**Calculated net spin moments per atom of crystals that contain indium**

We calculate the net spin moments per atom of 6 crystals that contain indium with AM05 in VASP 6.6.1, and the following table reports the results. Before these calculations, we relax the crystal structures with PBE. The formula of each crystal fixes its mean atomic mass, so this column is not a computed result.

```
crystal	structure	net moment per atom (μB)	mean atomic mass (u)
InTlCo2Cu2	P-6m2	0.40	94.03
GaInCo2Cu2	P-6m2	0.33	71.58
Mn6InAuC2	P4/mmm	1.43	66.54
AlInCo2Cu2	P-6m2	0.31	64.46
TiIn3N4	Pm-3m	0.11	56.04
Mn6GaInC2	P4/mmm	0.97	53.82
```

In this table the net spin moment per atom and the mean atomic mass show no clear relation. Among these crystals, Mn6InAuC2 has the largest net spin moment per atom, 1.43 μB, and TiIn3N4 the smallest, 0.11 μB.